## Crystals that contain sodium, density and band gap

The table lists density and band gap for 9 crystals that contain sodium, all computed with PBE in the unnamed plane-wave code.

```
crystal        structure  density (g/cm³)  band gap (eV)
NaLiH4Cl2O2         Cmcm            1.730           5.12
NaCa2LaTi4O12      P-42m            4.469           1.90
NaSr2LaTi4O12      P-42m            4.990           1.87
NaLiAg2O2           C2/c            5.197           1.08
BaNaAgSnSe4           C2            4.874           0.68
NaAu7O4             C2/m           10.963           0.57
Na2HgSI           P4/mmm            4.295           0.00
Na2InPb         P6_3/mmc            4.847           0.00
NaAl2CuO4          P-6m2            3.914           0.00
```

The density ranges from 1.730 g/cm³ for NaLiH4Cl2O2 to 10.963 g/cm³ for NaAu7O4. Here the density and the band gap look unrelated.

Expect band gaps from PBE to be somewhat smaller than experiment.